# Crystals of space group P6_3/mmc and their calculated volume per atom and density of states near the Fermi level

The table below lists the volume per atom and density of states near the Fermi level of 12 crystals of space group P6_3/mmc, all calculated with PW91 in SIESTA 5.4.2.

```
crystal  volume per atom (Å³)  DOS within 0.2 eV of the Fermi level (states/eV per atom)
ZrCuPb                  20.05                                                       0.40
Co                      10.87                                                       0.91
Hf2SnC                  17.62                                                       0.38
Ca                      40.66                                                       1.20
Pd                      15.33                                                       2.25
Zr2InC                  18.58                                                       0.29
ReB2                     9.22                                                       0.21
GaCu3                   12.70                                                       0.29
Ni2Ge                   11.98                                                       0.65
Ni2Si                   10.99                                                       0.58
Zr2TlC                  18.80                                                       0.31
MnInO3                  12.14                                                       0.13
```

Within this set, knowing the volume per atom of a crystal says little about its density of states near the Fermi level. Among the entries, Pd has the highest density of states near the Fermi level at 2.25 states/eV per atom, while MnInO3 has the lowest, at 0.13 states/eV per atom.

The densities here are likely slightly too low, as PW91 usually gives volumes slightly larger than measured.